### Worked example: maximum atomic spin moment and formation energy of crystals of space group Fmm2 that contain boron

Using PBEsol as implemented in GPAW 26.7.0, the maximum atomic spin moment and formation energy were calculated for 9 crystals of space group Fmm2 that contain boron. The results are shown below.

```
crystal    max. spin moment of an atom (μB)  formation energy (eV/atom)
FeCoPt2B2                               2.3                     -0.0532
Fe3PdB2                                 2.2                     -0.1935
Fe3PtB2                                 2.1                     -0.2389
Co3NiB2                                 0.8                     -0.2854
FeCo2NiB2                               1.9                     -0.2910
FeCoNi2B2                               1.8                     -0.3009
Fe3NiB2                                 2.0                     -0.3266
Fe3CoB2                                 1.8                     -0.3555
MnFe3B2                                 1.6                     -0.3656
```

On the whole, a higher formation energy goes with a larger maximum atomic spin moment in this table. Check Co3NiB2 and Fe3NiB2 for yourself. Co3NiB2 has the higher formation energy (-0.2854 eV/atom, against -0.3266 eV/atom for Fe3NiB2), yet its maximum atomic spin moment (0.8 μB) is smaller than that of Fe3NiB2 (2.0 μB). Look at Co3NiB2 (formation energy -0.2854 eV/atom, maximum atomic spin moment 0.8 μB) and FeCo2NiB2 (formation energy -0.2910 eV/atom, maximum atomic spin moment 1.9 μB): close in the one, clearly apart in the other.